**A comparison of crystals of three elements by formation energy, effective hole mass and band gap**

The table below lists the formation energy, effective hole mass and band gap of 10 crystals of three elements, all of which I calculated with PBEsol in VASP.

```
crystal,formation energy (eV/atom),hole mass (mₑ),band gap (eV)
Hf3SnO8 (I-42m),-3.148,1.45,3.650
BaPS3 (P2_1/c),-1.232,1.28,3.056
Nb2Pb3O8 (C2),-2.019,1.16,2.905
Ca4SO3 (Pm-3m),-2.606,0.68,2.749
NbGaO4 (P2_1/c),-2.254,1.51,1.959
InAlN2 (Pm),-0.474,0.75,1.667
NaCaP (P-62m),-0.800,0.44,1.276
NaSbO3 (Cmcm),-1.645,1.44,0.997
Ga3InN4 (P-43m),-0.429,0.28,0.983
ScIn3N4 (Pm),-0.454,0.32,0.710
```

Crystals with a larger band gap mostly have a lower formation energy, though this is a tendency and not a strict rule. For BaPS3 and NbGaO4, the relation is reversed. The band gap of BaPS3 is larger (3.056 eV against 1.959 eV), but its formation energy is higher (-1.232 eV/atom against -2.254 eV/atom). At the top of the range for band gap is Hf3SnO8 with 3.650 eV, and at the bottom is ScIn3N4 with 0.710 eV.